**Computed values of lattice parameter a and density in crystals of space group Fmm2 that contain nitrogen**

The table lists lattice parameter a and density for 9 crystals of space group Fmm2 that contain nitrogen. All values were calculated with PET-OMAD-S in UPET.

\begin{tabular}{lrr}
\hline
crystal & a (Å) & density (g/cm³) \\
\hline
Al3GaAs2N2 & 7.04 & 4.293 \\
K2Zr2Au2PN3 & 7.09 & 5.071 \\
Ba2Ru2N3F3 & 7.67 & 5.127 \\
Rb2Ti2Au2PN3 & 6.53 & 5.212 \\
Rb2Zr2Au2PN3 & 7.10 & 5.462 \\
Ga2In2As3N & 7.85 & 5.805 \\
Cs2Zr2Au2PN3 & 7.14 & 5.818 \\
Ga2In2AsN3 & 7.01 & 6.384 \\
Rb2Hf2Au2PN3 & 7.00 & 6.708 \\
\hline
\end{tabular}

No clear tendency links the lattice parameter a to the density in these data. For Ga2In2As3N, the lattice parameter a is 7.85 Å. No other crystal in the table reaches this value. At the other end, Rb2Ti2Au2PN3 has the smallest lattice parameter a, 6.53 Å. The series K2Zr2Au2PN3 7.09 Å, Rb2Zr2Au2PN3 7.10 Å, Cs2Zr2Au2PN3 7.14 Å replaces one element by the next one down its group. Each step raises the lattice parameter a.